### The densities of states near the Fermi level of crystals that contain oxygen

The densities of states near the Fermi level of 11 crystals that contain oxygen are shown below. They were computed with VASP at the revTPSS level. Structure relaxation was done earlier, with PBEsol. Unlike the other values, the mean atomic mass follows directly from the formula.

```
crystal                    DOS within 0.2 eV of the Fermi level (states/eV per atom)  mean atomic mass (u)
In2CuO4 (I4/mmm)                                                                0.10                  51.0
Mg2InPO2 (I4/mmm)                                                               0.11                  37.7
Li4ReO4 (I4/m)                                                                  0.18                  30.9
WO2 (rutile)                                                                    0.24                  71.9
WMoO4 (Cmmm)                                                                    0.28                  57.3
Li2FeO2 (P-3m1)                                                                 0.29                  20.3
Zr2NO (R-3m)                                                                    0.39                  53.1
AlGaO3 (cubic perovskite)                                                       0.40                  28.9
NbSO (Cmmm)                                                                     0.48                  47.0
RuO2 (rutile)                                                                   0.52                  44.4
V2RuBiO6 (R3)                                                                   0.77                  50.8
```

The density of states near the Fermi level ranges from 0.10 states/eV per atom for In2CuO4 to 0.77 states/eV per atom for V2RuBiO6. No clear link between the mean atomic mass and the density of states near the Fermi level appears in these data. A similar mean atomic mass does not mean a similar density of states near the Fermi level. In2CuO4 and V2RuBiO6 have a mean atomic mass of 51.0 u and 50.8 u, but a density of states near the Fermi level of 0.10 states/eV per atom and 0.77 states/eV per atom.